**Net spin moments per atom of crystals of space group Imma, calculated values**

For 9 crystals of space group Imma, the net spin moments per atom were computed with r2SCAN in VASP. The table shows them. Structure relaxation was done earlier, with PBE+U. The mean atomic mass in the table is not a calculated result. It follows from the formula.

<table>
<tr><th>crystal</th><th>net moment per atom (μB)</th><th>mean atomic mass (u)</th></tr>
<tr><td>MgGaCoO4</td><td>0.000</td><td>30.99</td></tr>
<tr><td>CsInFeF6</td><td>0.000</td><td>46.40</td></tr>
<tr><td>Li2InNiF7</td><td>0.000</td><td>29.13</td></tr>
<tr><td>RbAlCoF6</td><td>0.000</td><td>31.71</td></tr>
<tr><td>InNiHgO4</td><td>0.143</td><td>62.59</td></tr>
<tr><td>Na2MgVF7</td><td>0.182</td><td>23.11</td></tr>
<tr><td>KMgVF6</td><td>0.222</td><td>25.37</td></tr>
<tr><td>V2SeO4F2</td><td>0.444</td><td>31.43</td></tr>
<tr><td>NaFe2AgF7</td><td>0.818</td><td>34.14</td></tr>
</table>

For this set, the net spin moment per atom and the mean atomic mass appear unrelated. These results say nothing about whether every crystal here can be made, and some exist only on paper.